## Single layers: electron affinity, band gap and ionisation energy

This table lists electron affinity, band gap and ionisation energy for 13 single layers. All values were calculated with PBEsol in GPAW 26.7.0.

| crystal | electron affinity (eV) | band gap (eV) | ionisation energy (eV) |
|---|---|---|---|
| SnPHSe3 | 3.6 | 1.4 | 5.1 |
| CdGeBr4Cl2 | 5.2 | 1.8 | 7.1 |
| NbReSe4 | 4.1 | 1.3 | 5.4 |
| In4Se5S | 5.8 | 0.4 | 6.2 |
| WMo2Se2S4 | 3.9 | 1.7 | 5.7 |
| YBrO | 2.5 | 4.7 | 7.2 |
| ZnGeI4 | 4.0 | 1.6 | 5.6 |
| Al3GaTe4 | 3.5 | 1.4 | 4.9 |
| LiNbCl6 | 5.3 | 2.2 | 7.5 |
| Bi6Te6Se2S | 4.6 | 0.8 | 5.4 |
| Hf4SnSe10 | 5.4 | 0.2 | 5.6 |
| GaBi3Te6 | 4.9 | 0.3 | 5.2 |
| WSeC | 4.2 | 0.0 | 4.3 |

The ionisation energy ranges from 4.3 eV for WSeC to 7.5 eV for LiNbCl6. The band gaps mostly follow the ionisation energies. A crystal with a higher ionisation energy usually has a larger band gap. Hf4SnSe10 and Al3GaTe4 run against this tendency. The ionisation energy of Hf4SnSe10 is higher, at 5.6 eV against 4.9 eV. Yet its band gap is smaller, at 0.2 eV against 1.4 eV.